Calculated defect formation energy, density of states near the Fermi level and maximum shift of a host atom of hydrogen interstitials in crystals that contain oxygen

PBEsol calculations performed in the unnamed plane-wave code provide the defect formation energy, density of states near the Fermi level and maximum shift of a host atom of the 11 hydrogen interstitials in crystals that contain oxygen collected here.

| crystal | crystal structure | defect | defect formation energy (eV) | DOS within 0.4 eV of the Fermi level (states/eV per atom) | max. shift of a host atom (Å) |
|---|---|---|---|---|---|
| AlSi2O6 | C222 | H interstitial, cell of 37 atoms | -1.638 | 0.53 | 0.356 |
| IrBiO4 | C2/c | H interstitial, cell of 37 atoms | -0.904 | 0.52 | 0.404 |
| La3AlO | Pm-3m | H interstitial, cell of 41 atoms | -0.391 | 0.68 | 0.079 |
| Hf6O | P-31c | H interstitial, cell of 43 atoms | -0.379 | 0.61 | 0.026 |
| Ti3VO8 | Cmmm | H interstitial, cell of 25 atoms | -0.300 | 0.31 | 0.257 |
| IrO2 | I4_1/amd | H interstitial, cell of 31 atoms | -0.174 | 0.48 | 0.306 |
| Ir3SnO8 | P2/m | H interstitial, cell of 25 atoms | -0.056 | 0.36 | 0.273 |
| TiIr2WO8 | Immm | H interstitial, cell of 25 atoms | 0.029 | 0.29 | 0.313 |
| NaNiO2 | C2/m | H interstitial, cell of 37 atoms | 0.111 | 0.36 | 0.302 |
| Sr3Ir2O7 | Ccce | H interstitial, cell of 49 atoms | 0.158 | 0.44 | 0.633 |
| Ba2TiNbO6 | P4/mmm | H interstitial, cell of 31 atoms | 1.272 | 0.23 | 0.148 |

Defect formation energy and density of states near the Fermi level are negatively correlated in this set: crystals whose defect formation energy is higher mostly have a lower density of states near the Fermi level. One exception concerns the H interstitial in Sr3Ir2O7 and the H interstitial in Ti3VO8. The defect formation energy is higher for the H interstitial in Sr3Ir2O7 (0.158 eV) than for the H interstitial in Ti3VO8 (-0.300 eV), whereas the density of states near the Fermi level is higher for the H interstitial in Sr3Ir2O7 (0.44 states/eV per atom) than for the H interstitial in Ti3VO8 (0.31 states/eV per atom). Among the entries, 3 crystals contain titanium. Their mean density of states near the Fermi level is 0.28 states/eV per atom, against 0.50 states/eV per atom for the rest of the table. The H interstitial in La3AlO and the H interstitial in Ba2TiNbO6 mark the two ends of the density of states near the Fermi level range, at 0.68 states/eV per atom and 0.23 states/eV per atom respectively.